Crystals that contain tin, calculated band gap and effective electron mass

Calculations with r2SCAN in GPAW 26.7.0 gave band gap and effective electron mass for 9 crystals that contain tin, as tabulated below. Crystal structures were relaxed beforehand with PBE.

| crystal | structure | band gap (eV) | electron mass (mₑ) |
|---|---|---|---|
| SnSiO4 | F-43m | 3.6 | 0.494 |
| Ba3Ti2SnO9 | P4/mmm | 2.1 | 0.709 |
| Cd2GeSnO6 | R3 | 1.2 | 0.172 |
| BaSnF6 | R-3 | 6.5 | 0.777 |
| Si2Ge3SnN8 | Pm | 2.5 | 0.303 |
| Si2GeSnO8 | P1 | 3.6 | 0.673 |
| SrSnO3 | cubic perovskite | 1.7 | 0.208 |
| SrCaSn2O6 | Fm-3m | 1.9 | 0.218 |
| Sr2HfSnO6 | I4/m | 4.6 | 0.394 |

BaSnF6 has the largest band gap, 6.5 eV, and Cd2GeSnO6 the smallest, 1.2 eV. The table shows a tendency for band gap to be larger where effective electron mass is larger. Ba3Ti2SnO9 and Sr2HfSnO6 run against this tendency. Ba3Ti2SnO9 has the larger effective electron mass, 0.709 mₑ against 0.394 mₑ, yet its band gap is smaller: 2.1 eV against 4.6 eV.